The table reports net spin moments per atom for 9 crystals that contain vanadium. These values were not measured but calculated, with LDA in VASP. The calculations were carried out on structures that had already been relaxed with r2SCAN. It should be kept in mind that the mean atomic mass follows from the formula and is not a calculated result.

```
crystal,structure,mean atomic mass (u),net moment per atom (μB)
Hf3VN4,Pm-3m,80.3,0.204
Nb3VO8,Cmmm,38.1,0.247
Nb2VWO8,Cmm2,45.7,0.183
TiV3W8,P-4m2,139.3,0.057
SrZrVPbO6,F-43m,53.3,0.095
V2CoRuO6,R3,35.8,0.297
Zr2VWO8,Cmmm,45.4,0.238
V2O3,R-3c,30.0,0.446
ZrTiV2O8,P1,30.7,0.167
```

Values of the net spin moment per atom range from 0.057 μB for TiV3W8 to 0.446 μB for V2O3. Across the table, a higher mean atomic mass mostly coincides with a smaller net spin moment per atom. Counter to the trend, Zr2VWO8 shows a net spin moment per atom of 0.238 μB, which is larger than the 0.167 μB found for ZrTiV2O8, even though Zr2VWO8 has the higher mean atomic mass (45.4 u against 30.7 u).